### Table of distance to the site's neighbours, density of states near the Fermi level and change in volume per atom for point defects in crystals that contain niobium

The following table covers 8 point defects in crystals that contain niobium. Their distance to the site's neighbours, density of states near the Fermi level and change in volume per atom are not measured values but results of r2SCAN calculations that I carried out with the unnamed plane-wave code.

| crystal | crystal structure | defect | mean distance to neighbours (Å) | DOS within 0.4 eV of the Fermi level (states/eV per atom) | change in volume (%) |
|---|---|---|---|---|---|
| Nb5Ge3B | P6_3/mcm | 8.33% Sb | 2.962 | 0.5 | 1.2 |
| Ba2ZrNbO6 | P4/mmm | N-doped, cell of 40 atoms | 1.991 | 0.2 | 0.1 |
| Sr2TiNbO6 | P4/mmm | Sn-doped, cell of 40 atoms | 2.030 | 0.2 | 1.6 |
| YNbBe2SiGe | P3m1 | 25% Sb | 2.327 | 0.3 | 2.9 |
| NbMo3C2N2 | P3m1 | O-doped, +1.2% biaxial strain in the (0001) plane, cell of 32 atoms | 2.276 | 0.3 | 0.1 |
| ZrHf3Nb4N8 | P-6m2 | B-doped, cell of 32 atoms | 2.248 | 0.4 | 1.0 |
| NbAl6W | P4/mmm | 4.17% Zn | 2.789 | 0.3 | -0.3 |
| NbN | WC type | Re-doped, cell of 36 atoms | 2.193 | 0.1 | -0.6 |

The density of states near the Fermi level ranges from 0.1 states/eV per atom for Re-doped NbN to 0.5 states/eV per atom for Nb5Ge3B with 8.33% Sb. The table shows a general trend of higher densities of states near the Fermi level in crystals with larger distances to the site's neighbours. YNbBe2SiGe with 25% Sb does not fit this tendency: its distance to the site's neighbours is larger than that of B-doped ZrHf3Nb4N8 (2.327 Å against 2.248 Å), yet its density of states near the Fermi level is lower (0.3 states/eV per atom against 0.4 states/eV per atom).